# Maximum atomic spin moments for a set of crystals of space group P3m1

For 10 crystals of space group P3m1, the maximum atomic spin moments were calculated with PBE, using CP2K 2026.2, and are collected in the table below. The geometry of each crystal was taken from a previous relaxation with rVV10. Note on the mass column: these values follow from the formulas and are not calculated results.

```
crystal     mean atomic mass (u)  max. spin moment of an atom (μB)
Re2TeSeS2                 107.19                               0.4
VWTe3S                    108.27                               1.3
Ti2CrSe2S4                 48.21                               0.0
VMoSe3S                    69.31                               1.3
Ti2VSe2S4                  48.10                               1.4
ReWTe2Se2                 130.53                               0.8
Re2TeS3                    99.37                               0.4
VMoTe3S                    93.63                               1.3
HfCuGe2O5                  51.92                               0.0
Ti2MnSe2S4                 48.54                               3.4
```

The mean atomic mass does not rise or fall with the maximum atomic spin moment in any consistent manner here.